## Calculated refractive index, volume per atom and static permittivity of crystals that contain lithium

Unnamed-code calculations with PBEsol gave the refractive index, volume per atom and static permittivity of the 10 crystals that contain lithium tabulated below.

| crystal | long-wavelength refractive index | volume per atom (Å³) | static relative permittivity |
|---|---|---|---|
| Li5NCl2 (R-3m) | 1.931 | 13.3 | 10 |
| Li2Al2Te3Se (C2) | 2.467 | 27.7 | 8 |
| LiAlO2 (I-42d) | 1.694 | 10.1 | 6 |
| Sr2Li2SeSF2 (P4mm) | 2.007 | 17.8 | 11 |
| LiBr (rock salt) | 1.888 | 19.8 | 13 |
| Ca4LiB3N6 (Im-3m) | 2.129 | 12.5 | 14 |
| Li2Te (antifluorite) | 2.251 | 22.3 | 8 |
| Li2AlInSeS3 (P1) | 2.238 | 21.7 | 8 |
| Li2CdGeS4 (Pmn2_1) | 2.253 | 20.9 | 8 |
| LiI (rock salt) | 2.084 | 25.7 | 14 |

The volume per atom ranges from 10.1 Å³ for LiAlO2 to 27.7 Å³ for Li2Al2Te3Se. Volume per atom and refractive index tend to rise together: a larger volume per atom mostly means a higher refractive index. Against this, LiBr has a larger volume per atom than Ca4LiB3N6 (19.8 Å³ against 12.5 Å³) but a lower refractive index (1.888 against 2.129). The same reversal holds for LiI relative to Li2CdGeS4: a larger volume per atom (25.7 Å³ against 20.9 Å³) together with a lower refractive index (2.084 against 2.253).